We now look at 11 point defects in crystals that contain zinc. Their gap between filled and empty levels, maximum shift of a host atom and defect formation energy, as given below, come from PBEsol calculations carried out in the unnamed plane-wave code.

```
crystal     crystal structure                                                                             defect  gap between filled and empty levels (eV)  max. shift of a host atom (Å)  defect formation energy (eV)
ScZn3GaO6                 R3m                                          O vacancy (site 1 of 6), cell of 32 atoms                                       1.9                           0.13                           4.1
ZnCd3S4                 P-43m                                                        S vacancy, cell of 31 atoms                                       1.9                           0.56                           2.6
ZnCd2Hg2S5                 Cm                                  Cd-on-Hg antisite (site 1 of 2), cell of 50 atoms                                       0.5                           0.02                          −0.9
MgZnO2                   P3m1                                          O vacancy (site 1 of 6), cell of 47 atoms                                       0.1                           0.02                           6.7
SrZnSbF                P4/nmm                                                  Zn interstitial, cell of 33 atoms                                       0.0                           0.63                           2.1
Zn3HgS4                    Pm  Zn vacancy (site 3 of 3), +2% biaxial strain in the (010) plane, cell of 31 atoms                                       0.0                           0.17                           3.8
ZnSe                      R3m                                         Zn vacancy (site 2 of 4), cell of 31 atoms                                       0.0                           0.20                           1.8
Mg2ZnO3                 P-3m1                                                   H interstitial, cell of 49 atoms                                       0.0                           0.35                           2.8
InGaZnO4                  R3m                                                Ga-on-Zn antisite, cell of 28 atoms                                       0.0                           0.10                          −0.3
Zn2InCuSe4              I-42m                                                Cu-on-Se antisite, cell of 32 atoms                                       0.0                           0.47                           3.5
ZnO                  P4_2/mnm                                                  Li interstitial, cell of 33 atoms                                       0.0                           0.31                          −0.6
```

Among these crystals, the O vacancy in MgZnO2 has the highest defect formation energy, at 6.7 eV, and the Cd-on-Hg antisite in ZnCd2Hg2S5 the lowest defect formation energy, at −0.9 eV. If we compare the defect formation energy with the gap between filled and empty levels, no consistent pattern appears for these crystals.